**Calculated density of states near the Fermi level and work function of films with (110) faces**

What follows is a set of 9 films with (110) faces, with the density of states near the Fermi level and work function of each worked out by calculation with LDA in Quantum ESPRESSO. The structures used here come from an earlier relaxation with PBEsol, a different method from the one used for the values.

\begin{tabular}{lrrrr}
\hline
crystal & crystal structure & film & DOS within 0.2 eV of the Fermi level (states/eV per atom) & work function (eV) \\
\hline
Hf3TaAl4(110) & – & 12 Å, Ta at the surface & 0.71 & 4.1 \\
Cu(110) & fcc & 11.3 Å & 0.29 & 4.7 \\
InW(110) & – & 9 Å, In at the surface & 0.81 & 4.2 \\
TiAlCoNi(110) & P4mm & 8.3 Å & 0.74 & 4.6 \\
CuTe(110) & rock salt & 3.8 Å & 1.10 & 5.2 \\
HfTiN2(110) & P4/mmm & 8.8 Å & 0.45 & 2.7 \\
ZrRu(110) & CsCl type & 13.7 Å & 0.61 & 4.4 \\
Al6Ni5Ru5Ge4(110) & – & 10 Å, Ge at the surface & 0.35 & 5.0 \\
TiMoN(110) & I4\_1md & 7.4 Å & 0.85 & 3.8 \\
\hline
\end{tabular}

Of all the crystals here, CuTe(110) has the highest density of states near the Fermi level, at 1.10 states/eV per atom, and Cu(110) the lowest density of states near the Fermi level, at 0.29 states/eV per atom. Knowing the work function of a crystal in this table tells one little about its density of states near the Fermi level.